Calculated longitudinal speed of sound, elastic constant C33 and mean nearest-neighbour distance of crystals that contain gallium

GFN1-xTB calculations performed in tblite provide the longitudinal speed of sound, elastic constant C33 and mean nearest-neighbour distance of the 14 crystals that contain gallium collected here. Not all of these crystals are necessarily makeable, and calculations of this kind do not decide the matter. Some exist only on paper.

```
crystal	structure	longitudinal speed of sound (km/s)	C33 (GPa)	mean nearest-neighbour distance (Å)
GaIn4As2P3	R3m	4.300	110.76	2.539
Ga3InAs4	P3m1	4.191	124.91	2.486
Ga5In3P8	P3m1	5.303	152.31	2.460
AlGa2As3	P3m1	4.514	106.32	2.456
Ga2AsP	P3m1	4.953	133.00	2.455
Al3Ga2As5	R3m	4.809	112.80	2.438
GaAlAs2	I-42d	4.726	88.05	2.438
AlGa3SbP3	P3m1	5.115	144.05	2.433
Al3Ga2As4P	R3m	5.059	117.43	2.417
GaAlP2	P3m1	6.298	145.44	2.411
Al2Ga6As7N	P3m1	4.547	124.55	2.375
Al2Ga4As5N	P3m1	4.574	125.82	2.347
AlGa4As4N	R3m	4.571	116.20	2.335
Sc2Ga5InN8	P-42m	5.109	135.14	1.961
```

Elastic constant C33 and longitudinal speed of sound are positively correlated in this set: crystals whose elastic constant C33 is higher mostly have a higher longitudinal speed of sound. Compared with GaAlAs2, Ga3InAs4 combines a higher elastic constant C33 (124.91 GPa versus 88.05 GPa) with a lower longitudinal speed of sound (4.191 km/s versus 4.726 km/s), contrary to the tendency stated above.